A table of layer spacing and band gap for sheets that contain selenium

Each row is one of 7 sheets that contain selenium, with its layer spacing and band gap as calculated with LDA in Quantum ESPRESSO 7.5.

\begin{tabular}{lrrr}
\hline
crystal & form & layer spacing (Å) & band gap (eV) \\
\hline
TiNbSe & 2 layers & 9.4432 & 0.0 \\
Al2TeSe & 3 layers & 8.2242 & 1.0 \\
SnSe2 & parallel, Se over Se & 6.8053 & 0.6 \\
MoTeSe & turned 180°, Se over Mo & 6.6127 & 0.7 \\
MoSe2 & turned 180°, Se over Mo & 6.3570 & 1.1 \\
NbSe2 & 3 layers & 6.0526 & 0.0 \\
PtSeS & 2 layers & 4.7072 & 0.3 \\
\hline
\end{tabular}

As for layer spacing and band gap, I can't see a clear link between them in these numbers. Of all the crystals here, TiNbSe gives the largest layer spacing, 9.4432 Å, and PtSeS the smallest layer spacing, 4.7072 Å.